Each row gives the calculated minimum direct gap, mean nearest-neighbour distance and ionisation energy of one of 13 films that contain silicon (PBEsol, Quantum ESPRESSO).

```
crystal,crystal structure,film,minimum direct gap (eV),mean nearest-neighbour distance (Å),ionisation energy (eV)
SiO2(100),P2_1,13.1 Å,1.76,1.5895,6.51
SiGeO4(100),P2_1,4.3 Å,4.35,1.6484,8.38
TiSiN2O(010),Cc,5.8 Å,1.98,1.6879,5.26
Al2SiGeO7(010),Cm,11.8 Å,3.02,1.7158,7.14
HfSiO4(110),I4_1/amd,4.6 Å,4.04,1.7273,7.86
MgSiN2(11-20),R3m,4.6 Å,1.42,1.7611,5.08
ZnSiN2(11-20),P3m1,9.1 Å,1.11,1.7635,5.18
NbSiC2(11-20),P6_3mc,6.4 Å,0.58,1.8768,4.19
Hf3SiO8(100),Cmmm,9.9 Å,1.84,1.9042,6.42
ZnSiS3(010),Cc,22.2 Å,2.04,2.1275,5.99
CaAl2Si2(11-20),P-3m1,4.1 Å,0.88,2.5574,4.41
CdAg2SiTe4(100),I-42m,6.3 Å,1.50,2.6066,5.13
CaMgSi(010),–,"9 Å, Mg at the surface",0.37,2.7604,3.35
```

Where the ionisation energy is higher, the minimum direct gap tends to be larger too. SiO2(100) goes against this: its ionisation energy is higher than that of TiSiN2O(010) (6.51 eV against 5.26 eV), yet its minimum direct gap is smaller (1.76 eV against 1.98 eV).